## Minimum optical phonon frequency, elastic constant C44 and formation energy across crystals of four elements

Let's look at 9 crystals of four elements. We use SevenNet with SevenNet-l3i5 to calculate their minimum optical phonon frequency, elastic constant C44 and formation energy, and the table sums them up.

| crystal | min. optical phonon at Γ (cm⁻¹) | C44 (GPa) | formation energy (eV/atom) |
|---|---|---|---|
| Co3RuSi3Ge (R3) | 128.03 | 70.44 | -0.5070 |
| Ba2HfPbO6 (P4/mmm) | 69.83 | 69.26 | -2.5319 |
| Zr3Al3PdIr2 (P-62m) | 68.70 | 31.77 | -0.9005 |
| GaAuPdSn (P3m1) | 59.45 | 13.65 | -0.3461 |
| MgPbSeS (R3m) | 55.83 | 30.42 | -0.8916 |
| Zn3CdSe2S2 (P3m1) | 34.25 | 16.97 | -0.6945 |
| CoNiPt2Si8 (R3m) | 30.17 | 13.13 | -0.4478 |
| Mg3Cd3SeS5 (P3m1) | 28.22 | 14.34 | -0.9964 |
| GaPd3BiS2 (R-3m) | -53.25 | 25.31 | -0.3378 |

Co3RuSi3Ge has the highest elastic constant C44 in the table, 70.44 GPa, and CoNiPt2Si8 has the lowest, 13.13 GPa. When the elastic constant C44 goes up, the minimum optical phonon frequency mostly goes up with it. GaPd3BiS2 breaks this: its elastic constant C44 is 25.31 GPa against 13.65 GPa for GaAuPdSn, so it has the higher elastic constant C44, yet its minimum optical phonon frequency of -53.25 cm⁻¹ is lower than the 59.45 cm⁻¹ of GaAuPdSn. Here we follow the usual convention: the table gives imaginary phonon frequencies as negative values. Where one appears, the structure is not stable in this form.